### Table of computed volume per atom and effective hole mass for crystals that contain sulfur

For 16 crystals that contain sulfur, the volume per atom and effective hole mass given here were obtained from calculations with PBE+D3(BJ), performed in GPAW.

| crystal | structure | volume per atom (Å³) | hole mass (mₑ) |
|---|---|---|---|
| Al2Tl2Se3S | P3m1 | 26.16 | 0.219 |
| Bi4TeSeS4 | Cm | 27.35 | 0.233 |
| GaInSeS | Cm | 25.32 | 0.240 |
| Ga3Se2S | Cm | 23.61 | 0.276 |
| ZrHfSe2S2 | Cm | 22.96 | 0.298 |
| Al3Ga5Te2Se3S3 | P3m1 | 24.66 | 0.299 |
| ZrHf2SeS5 | P3m1 | 22.07 | 0.306 |
| HfSeS | Cm | 22.96 | 0.362 |
| GaS | P-6m2 | 21.70 | 0.385 |
| Hf2SnSe4S2 | Cm | 24.10 | 0.502 |
| Al8Se5S3 | Cm | 23.47 | 0.515 |
| Hf3TiS8 | P2/m | 20.80 | 0.582 |
| ZrHf2S6 | C2/m | 21.66 | 0.636 |
| WSeS | R3m | 18.48 | 0.697 |
| ZrSnS4 | P3m1 | 22.25 | 0.808 |
| GeSn3Se4S4 | P3m1 | 23.13 | 0.811 |

Among the crystals in the table, Bi4TeSeS4 has the largest volume per atom, at 27.35 Å³, and WSeS has the smallest volume per atom, at 18.48 Å³. In general, the volume per atom tends to be smaller where the effective hole mass is larger.

A counterexample is provided by GeSn3Se4S4 and GaS. With an effective hole mass of 0.811 mₑ, GeSn3Se4S4 exceeds the 0.385 mₑ of GaS in this respect, yet its volume per atom is larger: 23.13 Å³, as opposed to 21.70 Å³ for GaS. Taken as a group, the 12 crystals that contain selenium reach a mean volume per atom of 23.69 Å³. The mean for the rest of the table is 21.60 Å³.